**Crystals of space group Fmm2 compared by volume per atom and minimum direct gap**

For 6 crystals of space group Fmm2, the volume per atom and minimum direct gap were calculated with GFN1-xTB, using tblite. The results are collected in the table that follows. The mean atomic mass is included for reference. It depends only on the formula and not on any calculation.

```
crystal	volume per atom (Å³)	mean atomic mass (u)	minimum direct gap (eV)
BN	9.285	12	3.9
InB6N7	10.265	20	2.2
B8PN7	9.774	13	2.1
B8AsN7	9.794	16	1.8
BP	16.055	21	0.8
AlB7P8	16.614	22	0.4
```

The largest minimum direct gap in the table belongs to BN (3.9 eV), the smallest to AlB7P8 (0.4 eV). Where the minimum direct gap is larger, the volume per atom is generally smaller. The tendency does not hold everywhere. For InB6N7, the minimum direct gap is 2.2 eV, above the 2.1 eV of B8PN7, but the volume per atom of InB6N7, 10.265 Å³, is larger than that of B8PN7, 9.774 Å³.